This table collects calculated electron affinity and ionisation energy for 9 films that contain oxygen, obtained with r2SCAN in VASP. The structures were not relaxed with the method used here but with PBE.

| crystal | crystal structure | film | electron affinity (eV) | ionisation energy (eV) |
|---|---|---|---|---|
| SnSiO4(010) | Cmmm | 6.5 Å | 5.870 | 7.9 |
| GeO2(0001) | P3_121 | 7.7 Å | 5.516 | 8.7 |
| Ga2CO(11-20) | P3m1 | 5.0 Å | 5.115 | 5.1 |
| V2Mn2O7(110) | C2/m | 15.3 Å | 5.037 | 5.8 |
| YNbO4(100) | P2_1 | 10.4 Å | 3.884 | 7.1 |
| LaNbO4(001) | I4_1/a | 11.7 Å | 2.914 | 7.2 |
| Al2CO(11-20) | P-6m2 | 10.4 Å | 2.647 | 5.4 |
| La4Y2O9(001) | C2/m | 8.8 Å | 1.139 | 5.1 |
| LaLuO3(11-20) | P3m1 | 7.5 Å | 1.015 | 4.4 |

Of all entries, GeO2(0001) has the highest ionisation energy (8.7 eV) and LaLuO3(11-20) the lowest ionisation energy (4.4 eV). The ionisation energy and the electron affinity tend to rise together across the table. An exception appears when LaNbO4(001) is compared with Ga2CO(11-20). With an ionisation energy of 7.2 eV against 5.1 eV, LaNbO4(001) has the higher ionisation energy, while its electron affinity (2.914 eV) is smaller than that of Ga2CO(11-20) (5.115 eV).